**Films with (0001) faces: surface energy, density of states near the Fermi level and mean nearest-neighbour distance**

This table covers 12 films with (0001) faces and gives surface energy, density of states near the Fermi level and mean nearest-neighbour distance for each. The values come from PBEsol calculations run in VASP 6.6.1.

| crystal | crystal structure | film | surface energy (J/m²) | DOS within 0.2 eV of the Fermi level (states/eV per atom) | mean nearest-neighbour distance (Å) |
|---|---|---|---|---|---|
| WMo3(0001) | R-3m | 3.6 Å | 3.456 | 1.47 | 2.446 |
| Ru3Mo(0001) | P6_3/mmc | 4.3 Å | 2.721 | 1.13 | 2.502 |
| TiNi3(0001) | P6_3/mmc | 14.4 Å | 2.413 | 0.61 | 2.454 |
| VSi2(0001) | P6_422 | 4.2 Å | 2.342 | 0.79 | 2.428 |
| CoIr2(0001) | CdI2 type | 19.1 Å | 2.247 | 1.27 | 2.546 |
| Ni(0001) | hcp | 16.1 Å | 2.215 | 2.01 | 2.437 |
| Pd(0001) | hcp | 6.8 Å | 1.582 | 2.29 | 2.719 |
| Ag(0001) | R-3m | 4.7 Å | 0.991 | 0.29 | 2.870 |
| Au(0001) | P6_3/mmc | 7.2 Å | 0.949 | 0.32 | 2.866 |
| HfCu2P2(0001) | P-3m1 | 18.2 Å | 0.762 | 0.15 | 2.324 |
| Li2AgP(0001) | P6_3/mmc | 7.6 Å | 0.488 | 0.08 | 2.497 |
| Zn(0001) | hcp | 12.0 Å | 0.477 | 0.16 | 2.612 |

The highest surface energy belongs to WMo3(0001) (3.456 J/m²), and the lowest surface energy to Zn(0001) (0.477 J/m²). Where the density of states near the Fermi level is higher, the surface energy is mostly higher too. Pd(0001) and Ru3Mo(0001) go against this. Pd(0001) has the higher density of states near the Fermi level (2.29 states/eV per atom against 1.13 states/eV per atom) but the lower surface energy (1.582 J/m² against 2.721 J/m²).